Crystals that contain oxygen: density, mean nearest-neighbour distance and effective electron mass

Take 7 crystals that contain oxygen. Their density, mean nearest-neighbour distance and effective electron mass, as listed below, were obtained from SOGGA11 calculations in VASP.

```
crystal           density (g/cm³)  mean nearest-neighbour distance (Å)  electron mass (mₑ)
CaAlBiO (P6_3mc)            5.125                               2.1824                0.18
CaAlSbO (P6_3mc)            3.738                               2.1625                0.25
CaAlAsO (P6_3mc)            3.389                               2.0904                0.30
CaAlPO (P6_3mc)             2.601                               2.0636                0.34
BaAlGaO4 (P6_3)             4.308                               1.9450                0.48
Ba2Al3GaO8 (P3)             4.091                               1.9365                0.50
GaCuO2 (R-3m)               6.153                               1.9194                0.51
```

GaCuO2 has the largest effective electron mass here, 0.51 mₑ. CaAlBiO has the smallest, 0.18 mₑ. Rank by mean nearest-neighbour distance, then rank by effective electron mass. The two rankings are mirror images of each other. Here is a series where one element moves down a group: CaAlPO 0.34 mₑ, CaAlAsO 0.30 mₑ, CaAlSbO 0.25 mₑ, CaAlBiO 0.18 mₑ. The effective electron mass goes down every time. Group the crystals. The 4 that contain calcium have a mean effective electron mass of 0.27 mₑ. The remaining ones have a mean of 0.50 mₑ.

We should keep in mind that not all of these crystals may be makeable. Calculations of this kind cannot show that. Some exist only on paper.